The following data cover 10 crystals that contain bromine. For each, the table gives the density, formation energy, band gap and mean nearest-neighbour distance, calculated with PBE in VASP.

| crystal | density (g/cm³) | formation energy (eV/atom) | band gap (eV) | mean nearest-neighbour distance (Å) |
|---|---|---|---|---|
| Ta4BrN (P4mm) | 13.21 | −0.286 | 0.00 | 2.5000 |
| Ag2IBr (P4/nmm) | 6.46 | −0.330 | 0.77 | 2.8765 |
| Cu4Br3Cl (Pm-3m) | 5.75 | −0.159 | 0.00 | 2.6730 |
| Ag3BrCl2 (Immm) | 5.71 | −0.424 | 0.80 | 2.7998 |
| Cs2Pb2Br3Cl3 (Amm2) | 4.36 | −1.486 | 2.05 | 3.0842 |
| Cs2InBiBr6 (Fm-3m) | 4.14 | −1.296 | 0.90 | 3.1784 |
| Cs2SrZnBr6 (I4/m) | 4.08 | −1.689 | 2.80 | 2.9301 |
| Na2PbPBr (Cmmm) | 4.08 | −0.473 | 0.00 | 2.8371 |
| TiBrCl (Imma) | 3.99 | −1.031 | 0.85 | 2.7536 |
| CsKBrNO8 (I-4m2) | 2.94 | −0.291 | 0.00 | 1.7728 |

Broadly, the band gap moves against the formation energy: a higher formation energy mostly goes with a smaller band gap. Compare Ag2IBr with Na2PbPBr: the formation energy of Ag2IBr is higher (−0.330 eV/atom against −0.473 eV/atom), while its band gap is larger (0.77 eV against 0.00 eV). This runs against the tendency. The 4 crystals that contain caesium have a mean band gap of 1.44 eV. For the others the mean is 0.40 eV.

Calculated volumes at the PBE level are usually slightly above measured values, and the densities therefore slightly below.